**Crystals that contain copper: maximum zone-centre phonon frequency without LO shift and density**

The table lists the maximum zone-centre phonon frequency without LO shift and density of 13 crystals that contain copper. All values were calculated with SevenNet-l3i5+D3(BJ) in SevenNet 0.13.0.

| crystal | structure | max. phonon at Γ, no LO shift (cm⁻¹) | density (g/cm³) |
|---|---|---|---|
| AlCuF4 | Cmmm | 625.15 | 3.9 |
| CuSbCl2F2 | Pmn2_1 | 483.17 | 4.4 |
| CuBiCl4 | C2/m | 233.03 | 4.5 |
| ScAlCu2O4 | P-3m1 | 769.02 | 4.8 |
| Cu5Cl4F | I4/mmm | 259.60 | 5.0 |
| GaCuBr4 | C2/m | 206.82 | 5.0 |
| AlCu2BSe4 | I-4 | 559.67 | 5.3 |
| CuAgBr2 | P3m1 | 184.42 | 5.4 |
| ScInCu2O4 | P-3m1 | 734.21 | 5.5 |
| In2Cu2Se3S | C2 | 296.54 | 5.5 |
| GaCu2BSe4 | I-4 | 548.48 | 5.7 |
| InCuO2 | R-3m | 636.17 | 6.3 |
| Cu3AsSe3 | R3c | 220.39 | 6.4 |

The data give no sign of a systematic connection between density and maximum zone-centre phonon frequency without LO shift. Of all crystals listed, ScAlCu2O4 has the highest maximum zone-centre phonon frequency without LO shift (769.02 cm⁻¹). CuAgBr2 has the lowest maximum zone-centre phonon frequency without LO shift (184.42 cm⁻¹). Splitting the table helps here. The 3 crystals that contain oxygen average 713.13 cm⁻¹ in maximum zone-centre phonon frequency without LO shift, and the rest average 361.73 cm⁻¹.